Effective electron mass and band gap of selected crystals of space group Pm

All values below are calculated results, not measurements: effective electron mass and band gap of 7 crystals of space group Pm, obtained with r2SCAN+D3(BJ)-ATM using the unnamed plane-wave code. Before these calculations, all crystal structures were relaxed with PBE.

```
crystal      electron mass (mₑ)  band gap (eV)
AlGaIn3P5                 0.118          1.135
Al2GaIn2P5                0.167          1.598
Cs3K9In2As6               0.187          0.540
Cs9K3In2As6               0.230          0.730
Cs7K5In2As6               0.235          0.759
ZrSn2N4                   0.239          1.013
ZrHf2N4                   0.764          2.571
```

In this set, effective electron mass does not follow band gap in any clear way.